# Computed values for crystals that contain gallium: volume per atom and c-axis lattice thermal conductivity at 300 K

This table gives 6 crystals that contain gallium and their volume per atom and c-axis lattice thermal conductivity at 300 K. All values come from r2SCAN calculations run in the unnamed plane-wave code.

```
crystal     structure  volume per atom (Å³)  c-axis lattice thermal conductivity at 300 K (W/(m K))
AlGaIn2N4         R3m                 13.18                                                      46
Ga6Sb2AsP3       P3m1                 23.41                                                      12
Ga6SbAs4P        P3m1                 23.29                                                      15
GaAs         wurtzite                 22.75                                                      38
AlGa4Sb5        I-4m2                 28.97                                                      23
AlGa3P4           R3m                 20.33                                                      42
```

Among these crystals, the volume per atom is largest for AlGa4Sb5 and smallest for AlGaIn2N4. The values are 28.97 Å³ and 13.18 Å³. Crystals with a larger volume per atom mostly have a lower c-axis lattice thermal conductivity at 300 K. The tendency does not hold for AlGa4Sb5 and Ga6Sb2AsP3. The volume per atom of AlGa4Sb5 is larger: 28.97 Å³ against 23.41 Å³. But its c-axis lattice thermal conductivity at 300 K is higher: 23 W/(m K) against 12 W/(m K).